For 9 crystals that contain zirconium, the table gives mean nearest-neighbour distance and density. The values come from PET-OMAD-S calculations that I run in UPET 0.3.1. The mean atomic mass is taken from the formula, not from the calculations.

```
crystal                mean nearest-neighbour distance (Å)  density (g/cm³)  mean atomic mass (u)
ZrHfSi4 (Pmma)                                       2.561              6.6                    64
ZrHfTi2NbN5 (Imm2)                                   2.165              8.3                    53
ZrTa2 (Fmmm)                                         2.811             13.3                   151
Zr5CN4 (C2/m)                                        2.271              7.3                    52
Zr5HfN6 (C2/m)                                       2.255              8.5                    60
Zr2S (P6_3/mmc)                                      2.608              6.0                    72
Ba3ZrRu2O9 (P6_3/mmc)                                2.166              6.9                    57
KLaZrNbO6 (F-43m)                                    2.183              5.6                    46
ZrTiGe2O8 (Immm)                                     1.928              5.4                    34
```

- On the whole, the mean atomic mass rises with the mean nearest-neighbour distance: where the mean nearest-neighbour distance is larger, the mean atomic mass tends to be higher too.
- Zr5CN4 and Ba3ZrRu2O9 go against this: Zr5CN4 has the larger mean nearest-neighbour distance (2.271 Å against 2.166 Å), yet its mean atomic mass is lower, 52 u against 57 u.
- The mean nearest-neighbour distance ranges from 1.928 Å for ZrTiGe2O8 up to 2.811 Å for ZrTa2.